All entries are calculated values: the volume per atom and band gap of 8 crystals of space group Pm that contain oxygen, computed with PBEsol using VASP 6.6.1.

```
crystal     volume per atom (Å³)  band gap (eV)
LaLuY2O6                  13.760            4.0
CdSnH2O4                  10.085            1.1
BiSbAsPO8                 14.013            3.1
Rb2TaNbO6                 13.254            2.0
Mg2ZnCdS3O                19.535            1.2
ZrTi2GeO8                 17.122            2.9
Li2H2SO                   10.690            3.3
K2H2SO                    19.138            3.1
```

A comparison of the volume per atom and band gap columns reveals no consistent trend. Among these crystals, LaLuY2O6 has the largest band gap (4.0 eV) and CdSnH2O4 the smallest band gap (1.1 eV).